In this exercise we look at 11 crystals of space group P4/mmm that contain hydrogen. Their volume per atom and density were calculated with PBE, using VASP, and are listed in the table. One column is not a calculated result: the mean atomic mass, which is fixed by the formula.

```json
[
  {"crystal": "TiH5", "volume per atom (Å³)": 8.08, "density (g/cm³)": 1.8, "mean atomic mass (u)": 8.8},
  {"crystal": "ZrH6", "volume per atom (Å³)": 13.79, "density (g/cm³)": 1.7, "mean atomic mass (u)": 13.9},
  {"crystal": "MgZrH5", "volume per atom (Å³)": 7.77, "density (g/cm³)": 3.7, "mean atomic mass (u)": 17.2},
  {"crystal": "ZnH2", "volume per atom (Å³)": 9.02, "density (g/cm³)": 4.1, "mean atomic mass (u)": 22.5},
  {"crystal": "AlSnH4", "volume per atom (Å³)": 11.15, "density (g/cm³)": 3.7, "mean atomic mass (u)": 25.0},
  {"crystal": "CdH2", "volume per atom (Å³)": 12.42, "density (g/cm³)": 5.1, "mean atomic mass (u)": 38.1},
  {"crystal": "NbSnH2", "volume per atom (Å³)": 12.24, "density (g/cm³)": 7.2, "mean atomic mass (u)": 53.4},
  {"crystal": "Sb2P3H", "volume per atom (Å³)": 26.36, "density (g/cm³)": 3.5, "mean atomic mass (u)": 56.2},
  {"crystal": "HgH2", "volume per atom (Å³)": 15.03, "density (g/cm³)": 7.5, "mean atomic mass (u)": 67.5},
  {"crystal": "Ta2H3", "volume per atom (Å³)": 10.11, "density (g/cm³)": 12.0, "mean atomic mass (u)": 73.0},
  {"crystal": "CaOsH", "volume per atom (Å³)": 15.65, "density (g/cm³)": 8.2, "mean atomic mass (u)": 77.1}
]
```

Ta2H3 has the highest density in the table, 12.0 g/cm³, and ZrH6 the lowest, 1.7 g/cm³. In most cases, a crystal with a higher mean atomic mass also has a higher density. Sb2P3H goes against this tendency. Its mean atomic mass is higher than that of ZnH2 (56.2 u against 22.5 u), yet its density, 3.5 g/cm³, is lower than the 4.1 g/cm³ of ZnH2. The volume per atom of Sb2P3H is 26.36 Å³, compared with 9.02 Å³ for ZnH2. That is why Sb2P3H ends up less dense even with its heavier atoms, because density is mean atomic mass divided by volume per atom. For ZnH2 4.1 g/cm³, CdH2 5.1 g/cm³, HgH2 7.5 g/cm³, where a single element moves down its group, the density rises every time.